Calculated band gap and ionisation energy of films with (11-20) faces

The following band gap and ionisation energy of 7 films with (11-20) faces come from calculations I ran in GPAW with PBE+D3(BJ). Structural relaxation was done separately, with PBEsol, before these runs.

| crystal | crystal structure | film | band gap (eV) | ionisation energy (eV) |
|---|---|---|---|---|
| In2SbAs(11-20) | R3m | 4.5 Å | 1.4 | 4.78 |
| NaBiS2(11-20) | R-3m | 8.0 Å | 1.8 | 4.79 |
| RbKCl2(11-20) | R-3m | 4.5 Å | 4.6 | 5.96 |
| CdTe(11-20) | wurtzite | 11.5 Å | 1.5 | 5.33 |
| LiInTe2(11-20) | P3m1 | 9.0 Å | 1.1 | 5.52 |
| Ge3Sn(11-20) | R3m | 8.3 Å, H-capped | 0.8 | 4.35 |
| K2BrCl(11-20) | R-3m | 9.0 Å | 4.1 | 5.67 |

Where the ionisation energy is higher, the band gap tends to be larger too. The tendency does not hold for LiInTe2(11-20) and NaBiS2(11-20). Although LiInTe2(11-20) has the higher ionisation energy, 5.52 eV compared with 4.79 eV, its band gap of 1.1 eV is smaller than the 1.8 eV of NaBiS2(11-20). The ionisation energy ranges from 4.35 eV for Ge3Sn(11-20) to 5.96 eV for RbKCl2(11-20).